Table 1 gives calculated values of defect formation energy, outward shift of the neighbours and maximum shift of a host atom for 7 point defects in crystals that contain germanium. The calculations used SevenNet-0 and were run in SevenNet.

\begin{tabular}{lrrrrr}
\hline
crystal & crystal structure & defect & defect formation energy (eV) & mean outward shift of neighbours (Å) & max. shift of a host atom (Å) \\
\hline
Ge3Sn & P6\_3mc & Sn vacancy, cell of 31 atoms & 1.15 & -0.412 & 0.445 \\
SiGe7 & Pmn2\_1 & Ge vacancy (site 2 of 7), cell of 31 atoms & 1.89 & -0.250 & 0.360 \\
Zr3GeO8 & I-42m & Ge-on-Zr antisite (8-fold site), cell of 24 atoms & 7.56 & -0.045 & 0.247 \\
Si2GeN4 & Imma & N vacancy (next to 2 Ge and 2 Si), cell of 27 atoms & 3.22 & -0.014 & 0.232 \\
Si4GeSnC4 & I-4 & Si-on-Sn antisite, cell of 40 atoms & -1.11 & -0.205 & 0.206 \\
SiGeO4 & P-42\_1m & Ge-on-Si antisite, cell of 24 atoms & 3.06 & 0.070 & 0.090 \\
SiGe & Imm2 & Si-on-Ge antisite (next to 3 Ge and 1 Si), cell of 32 atoms & 0.01 & -0.037 & 0.043 \\
\hline
\end{tabular}

In most cases, a larger outward shift of the neighbours goes with a smaller maximum shift of a host atom. One exception concerns the Ge-on-Zr antisite in Zr3GeO8 and the Si-on-Sn antisite in Si4GeSnC4. Of the two, the Ge-on-Zr antisite in Zr3GeO8 has the larger outward shift of the neighbours, at -0.045 Å compared with -0.205 Å. Its maximum shift of a host atom of 0.247 Å is nevertheless larger than the 0.206 Å found for the Si-on-Sn antisite in Si4GeSnC4. The maximum shift of a host atom ranges from 0.043 Å for the Si-on-Ge antisite in SiGe to 0.445 Å for the Sn vacancy in Ge3Sn.

Defects here are uncharged. The pure elements serve as the reservoir for atoms added or removed.